Crystals of space group P-6m2: formation energy and density

Tabulated are calculated formation energy and density (PBE, VASP 6.6.1) for 9 crystals of space group P-6m2.

| crystal | formation energy (eV/atom) | density (g/cm³) |
|---|---|---|
| CuSi3 | 0.37 | 4.462 |
| YCo4Ni | -0.14 | 7.735 |
| V6BiSb | 0.04 | 8.267 |
| ZrTiC2 | -0.75 | 5.886 |
| BaLiP | -0.89 | 3.784 |
| BaSrMn2O6 | -2.27 | 5.315 |
| NiPdRu2Si2 | -0.31 | 8.986 |
| Zr5HfN6 | -1.72 | 8.246 |
| Al5CuAg | -0.02 | 4.553 |

Across the table, the formation energy gives little indication of the density. Extremes of density: NiPdRu2Si2 at 8.986 g/cm³ and BaLiP at 3.784 g/cm³. Volumes from PBE are usually slightly larger than measured, making densities slightly too low.